### Calculated density, minimum direct gap and effective electron mass of crystals that contain chlorine

This table gives calculated density, minimum direct gap and effective electron mass for 17 crystals that contain chlorine. The calculations used rev-vdW-DF2 and were run in CP2K.

```
crystal	structure	density (g/cm³)	minimum direct gap (eV)	electron mass (mₑ)
Ga2PCl	P-6m2	2.927	0.7	0.640
LiCl	I4/mmm	1.746	5.6	0.530
SrClF	P4/nmm	3.958	5.9	0.550
Hf2SeSCl4	P4/mmm	4.095	0.8	0.550
CaBrCl	Cmmm	2.807	4.7	0.586
Rb2Sr2I3Cl3	Pmmm	3.159	3.5	0.381
SnBrCl	Cmmm	3.691	2.1	0.305
Li5PS4Cl2	Amm2	1.981	2.6	1.270
KNaCl2	P-3m1	2.098	4.9	0.419
BaGeCl4	P4/nmm	3.589	3.0	0.519
CsLi2Cl3	Cmcm	2.658	5.4	0.427
Li4NCl	R-3m	1.659	1.8	0.397
Sr2H2BrCl	P4mm	3.936	3.9	0.533
K3BaSe2Cl	P4/mmm	2.683	0.6	0.312
CsRbTlSbCl6	F-43m	3.483	1.3	0.254
SrBrCl	Cmmm	3.108	4.6	0.389
InCl	I4/mmm	3.680	1.6	0.423
```

Within this set, the density does not follow the minimum direct gap in any recognizable way. Separating the 4 crystals that contain lithium from the rest gives mean density values of 2.011 g/cm³ and 3.324 g/cm³ respectively.